All values below are calculated results, not measurements: maximum shift of a host atom, density of states near the Fermi level and outward shift of the neighbours of 17 point defects in crystals that contain chromium, obtained with PBEsol using the unnamed plane-wave code.

```
crystal,crystal structure,defect,max. shift of a host atom (Å),DOS within 0.4 eV of the Fermi level (states/eV per atom),mean outward shift of neighbours (Å)
Hf2CrCN2,P3m1,"C-on-N antisite (next to 6 Hf), cell of 24 atoms",0.02,0.3,0.0
CrMo3C2N2,P-6m2,"N-on-C antisite, cell of 32 atoms",0.02,0.4,0.0
Cr2FeS4,spinel,"Fe-on-Cr antisite, cell of 28 atoms",0.04,0.6,0.0
CrB,Cmcm,"Cr vacancy, cell of 23 atoms",0.05,0.6,0.0
TaCr2,P6_3/mmc,"Ta vacancy, cell of 35 atoms",0.09,0.9,0.0
Nb2Cr2CN,P2_1/m,"Cr vacancy (next to 1 C), cell of 23 atoms",0.09,0.5,0.0
Cr2WP3,P-6m2,"P-on-Cr antisite, cell of 24 atoms",0.11,0.5,0.1
HfCr2,P6_3/mmc,"Hf vacancy, cell of 35 atoms",0.12,1.1,0.0
VCrO3,R3c,"Cr vacancy, cell of 39 atoms",0.13,0.4,0.1
CrW2MoN4,Cm,"W vacancy (site 2 of 2), cell of 23 atoms",0.13,0.4,0.1
Cr4InAgSe8,F-43m,"Ag-on-Se antisite (next to 3 Cr and 1 In), cell of 28 atoms",0.17,0.2,0.1
MnCrO4,Cmmm,"O vacancy (next to 2 Cr and 1 Mn), cell of 23 atoms",0.18,0.4,0.1
CrSi,P2_13,"Cr vacancy, cell of 31 atoms",0.21,0.9,0.0
ZrCr2N3,I4/mmm,"Zr vacancy, cell of 23 atoms",0.22,0.3,0.0
Cr2FeO4,spinel,"Cr vacancy, cell of 27 atoms",0.24,0.3,0.2
LaCrAsS,P4/nmm,"As-on-Cr antisite, cell of 32 atoms",0.70,0.3,0.3
TaCr3Ag2S8,R-3m,"Ag-on-S antisite (next to 1 Ag and 3 Cr), cell of 28 atoms",0.72,0.3,0.3
```

Splitting the table, the 3 crystals that contain sulfur average 0.49 Å in maximum shift of a host atom, against 0.13 Å for all others. Crystals with a larger maximum shift of a host atom tend to have a larger outward shift of the neighbours as well, though not without exceptions.

The Zr vacancy in ZrCr2N3 and the P-on-Cr antisite in Cr2WP3 do not fit the tendency. The maximum shift of a host atom of the Zr vacancy in ZrCr2N3 is larger (0.22 Å against 0.11 Å), while its outward shift of the neighbours is smaller (0.0 Å against 0.1 Å). The Cr vacancy in CrSi and the Cr vacancy in VCrO3 are another exception: the Cr vacancy in CrSi has the larger maximum shift of a host atom (0.21 Å against 0.13 Å), yet its outward shift of the neighbours is smaller (0.0 Å against 0.1 Å).